The following table gives ionisation energy, band gap, electron affinity and surface energy for each of 8 films that contain selenium, as calculated at the PBE level in VASP.

| crystal | crystal structure | film | ionisation energy (eV) | band gap (eV) | electron affinity (eV) | surface energy (J/m²) |
|---|---|---|---|---|---|---|
| BaSe(110) | rock salt | 18.9 Å | 3.90 | 1.7 | 2.237 | 0.592 |
| CsRbAu2Se2(010) | Amm2 | 3.6 Å | 3.82 | 1.3 | 2.507 | 0.167 |
| Pb2SeS(11-20) | R-3m | 4.3 Å | 4.83 | 1.7 | 3.145 | 0.175 |
| SnPb4Te4Se(11-20) | R3m | 4.6 Å | 4.76 | 1.1 | 3.627 | 0.160 |
| GePbSe2(110) | P4/mmm | 9.0 Å | 4.46 | 0.5 | 3.921 | 0.148 |
| SnSeS(110) | Imma | 5.4 Å | 5.71 | 0.9 | 4.801 | 0.235 |
| AlInCu2Se4(11-20) | P-3m1 | 9.9 Å | 5.49 | 0.6 | 4.915 | 0.163 |
| SnSe2(001) | Fd-3m | 8.3 Å | 5.65 | 0.4 | 5.284 | 0.211 |

The electron affinity and the band gap tend to move in opposite directions: a larger electron affinity usually comes with a smaller band gap. Not every pair follows the rule. For Pb2SeS(11-20) the electron affinity is 3.145 eV and for CsRbAu2Se2(010) it is 2.507 eV, yet the band gap of Pb2SeS(11-20) (1.7 eV) is larger than that of CsRbAu2Se2(010) (1.3 eV).